**Calculated longitudinal speed of sound, maximum zone-centre phonon frequency without LO shift and mean nearest-neighbour distance of crystals of space group I4_1/amd**

The table lists the longitudinal speed of sound, maximum zone-centre phonon frequency without LO shift and mean nearest-neighbour distance of 8 crystals of space group I4_1/amd, all calculated with SevenNet-0 in SevenNet 0.13.0.

| crystal | longitudinal speed of sound (km/s) | max. phonon at Γ, no LO shift (cm⁻¹) | mean nearest-neighbour distance (Å) |
|---|---|---|---|
| MnPbSe2 | 3.80 | 165.18 | 2.847 |
| MnCdSe2 | 4.32 | 167.75 | 2.769 |
| HfO2 | 5.40 | 603.80 | 2.070 |
| HfNbO4 | 6.08 | 591.37 | 2.191 |
| CaZnO2 | 6.24 | 475.13 | 2.111 |
| BSbO4 | 7.77 | 947.59 | 1.589 |
| TiO2 | 8.03 | 545.81 | 1.952 |
| ZrSiO4 | 8.49 | 956.64 | 1.728 |

In general, the mean nearest-neighbour distance is smaller where the maximum zone-centre phonon frequency without LO shift is higher, though not in every case. The tendency does not hold for HfO2 and TiO2. The maximum zone-centre phonon frequency without LO shift of HfO2 is higher (603.80 cm⁻¹ against 545.81 cm⁻¹), but its mean nearest-neighbour distance is larger (2.070 Å against 1.952 Å).